**Survey of density of states near the Fermi level, volume per atom and density across crystals that contain hafnium**

The table below gives the density of states near the Fermi level, volume per atom and density of 13 crystals that contain hafnium, calculated with PBEsol in GPAW 26.7.0. Some of the crystals considered exist only on paper, and calculations of this type give no indication of whether all of them can be made.

| crystal | structure | DOS within 0.2 eV of the Fermi level (states/eV per atom) | volume per atom (Å³) | density (g/cm³) |
|---|---|---|---|---|
| Hf3Ge2 | P4/mbm | 0.68 | 18.4 | 12.285 |
| ZrHfCr2W2 | Imm2 | 0.54 | 16.3 | 12.615 |
| Sc2Hf2Al3 | P6/mmm | 0.84 | 19.3 | 6.493 |
| Hf3Si2 | P4/mbm | 0.71 | 17.7 | 11.125 |
| Hf3Ru3BiAsP | P-6 | 0.46 | 16.7 | 12.733 |
| ZrHfC2 | I4_1/amd | 0.14 | 12.5 | 9.762 |
| HfTi3Si2Ge2 | Pm | 0.28 | 15.7 | 6.920 |
| HfSn | P2_13 | 0.84 | 21.9 | 11.275 |
| Hf4CN3 | I4/mmm | 0.26 | 11.7 | 13.664 |
| Ca3Hf3Cd2C2 | P-4m2 | 0.87 | 20.7 | 7.262 |
| HfNiSiGe | P2_1/m | 0.47 | 16.2 | 8.650 |
| SrHf7 | Pmm2 | 0.86 | 23.1 | 12.000 |
| HfAlTlBi2 | P-4m2 | 0.68 | 30.9 | 8.905 |

The density of states near the Fermi level and the volume per atom broadly rise together: entries whose density of states near the Fermi level is higher mostly have a volume per atom that is larger too. Sc2Hf2Al3 and HfAlTlBi2 illustrate an exception: the density of states near the Fermi level of Sc2Hf2Al3 (0.84 states/eV per atom) is higher than that of HfAlTlBi2 (0.68 states/eV per atom), but the volume per atom of Sc2Hf2Al3 (19.3 Å³) is smaller than that of HfAlTlBi2 (30.9 Å³). In terms of density of states near the Fermi level, Ca3Hf3Cd2C2 (0.87 states/eV per atom) and ZrHfC2 (0.14 states/eV per atom) mark the two ends of the range.